**Calculated surface energy and mean nearest-neighbour distance for films that contain scandium**

This table collects calculated values for 9 films that contain scandium. The properties shown are surface energy and mean nearest-neighbour distance, and every value comes from PET-OMat-S calculations in UPET 0.3.1.

```
crystal            crystal structure    film  surface energy (J/m²)  mean nearest-neighbour distance (Å)
YScPb(100)                    I4/mmm   4.5 Å                  0.973                                3.059
MgScGe2(010)                    Amm2   8.1 Å                  1.036                                2.680
ScInS3(010)                       Cm   7.6 Å                  0.407                                2.459
Sc3InN4(110)                  P4/mmm   9.0 Å                  0.985                                2.209
Sc3AlInN5(010)                  Imm2   6.8 Å                  0.960                                2.180
Y2Sc3AlN6(010)                  C2/m   4.9 Å                  2.362                                2.143
Sc2GaN3(10-10)                 P-3m1   5.5 Å                  1.772                                1.967
Sc2Al3InN6(10-10)               P31m  14.8 Å                  1.267                                1.934
ScAlN2(10-10)                   R-3m   5.3 Å                  2.282                                1.915
```

The mean nearest-neighbour distance spans a range from 1.915 Å for ScAlN2(10-10) up to 3.059 Å for YScPb(100). These are the smallest and largest values in the table. There is a tendency in the table: where the surface energy is higher, the mean nearest-neighbour distance is usually smaller. It is a tendency, not a strict law, so some crystals may not follow it.

We can see an exception when we compare MgScGe2(010) with Sc3AlInN5(010). MgScGe2(010) has the higher surface energy (1.036 J/m² against 0.960 J/m²), and yet its mean nearest-neighbour distance of 2.680 Å is larger than the 2.180 Å of Sc3AlInN5(010). A second exception appears when we compare YScPb(100) with ScInS3(010). The surface energy of YScPb(100) is 0.973 J/m², against 0.407 J/m² for ScInS3(010), yet its mean nearest-neighbour distance of 3.059 Å is larger than the 2.459 Å of ScInS3(010). YScPb(100) and Sc3InN4(110) have nearly the same surface energy, 0.973 J/m² and 0.985 J/m², but their mean nearest-neighbour distance differs clearly: 3.059 Å against 2.209 Å.